**Minimum direct gaps of crystals that contain bismuth**

What follows is a table of minimum direct gaps for 7 crystals that contain bismuth, computed with MS2 in GPAW 26.7.0. Before these calculations, the structures were relaxed with PBEsol, which is a different method from the one used for the values here. The mean atomic mass is not a result of the calculations. It follows directly from the formula.

| crystal | minimum direct gap (eV) | mean atomic mass (u) |
|---|---|---|
| ScBiO3 (P3m1) | 1.413 | 60.39 |
| K3Bi (Fm-3m) | 0.542 | 81.57 |
| AlBiO3 (P4mm) | 2.459 | 56.79 |
| YNiBi (half-Heusler) | 0.954 | 118.86 |
| AlBiO3 (cubic perovskite) | 1.935 | 56.79 |
| ScNiBi (half-Heusler) | 1.115 | 104.21 |
| TlBiTe2 (R-3m) | 0.214 | 167.14 |

The minimum direct gap ranges from 0.214 eV for TlBiTe2 up to 2.459 eV for AlBiO3 (P4mm). There is a tendency for a larger minimum direct gap to go with a lower mean atomic mass. It is a tendency, not a strict rule.

Compare YNiBi with K3Bi: the minimum direct gap is 0.954 eV for YNiBi and 0.542 eV for K3Bi, so YNiBi has the larger minimum direct gap. Even so, its mean atomic mass of 118.86 u is higher than the 81.57 u of K3Bi. Among the 3 crystals that contain oxygen, the minimum direct gap averages 1.936 eV, while the other crystals average 0.706 eV.